# Crystals that contain beryllium and their calculated Debye temperature, Young's modulus, Poisson's ratio and density of states near the Fermi level

For 6 crystals that contain beryllium we calculated the Debye temperature, Young's modulus, Poisson's ratio and density of states near the Fermi level with PBE in VASP 6.6.1, and the table collects the results.

| crystal | elastic Debye temperature (K) | Young's modulus (GPa) | Poisson's ratio | DOS within 0.2 eV of the Fermi level (states/eV per atom) |
|---|---|---|---|---|
| Be2B (antifluorite) | 1236 | 270.0 | 0.19 | 0.250 |
| ZnBe5 (P6/mmm) | 841 | 221.7 | 0.16 | 0.187 |
| Be5Pd (F-43m) | 824 | 297.6 | 0.16 | 0.151 |
| Be5Au (F-43m) | 635 | 277.5 | 0.17 | 0.155 |
| BeNi (CsCl type) | 611 | 236.0 | 0.28 | 0.498 |
| BePd (CsCl type) | 412 | 173.3 | 0.34 | 0.415 |

- As a rough pattern, crystals with a higher Poisson's ratio also tend to have a higher density of states near the Fermi level, though not every pair follows it.
- One pair that breaks the pattern is Be5Au and ZnBe5. The Poisson's ratio of Be5Au is 0.17 and that of ZnBe5 is 0.16, yet the density of states near the Fermi level of Be5Au, 0.155 states/eV per atom, is lower than the 0.187 states/eV per atom of ZnBe5.
- The density of states near the Fermi level spans from 0.151 states/eV per atom for Be5Pd up to 0.498 states/eV per atom for BeNi.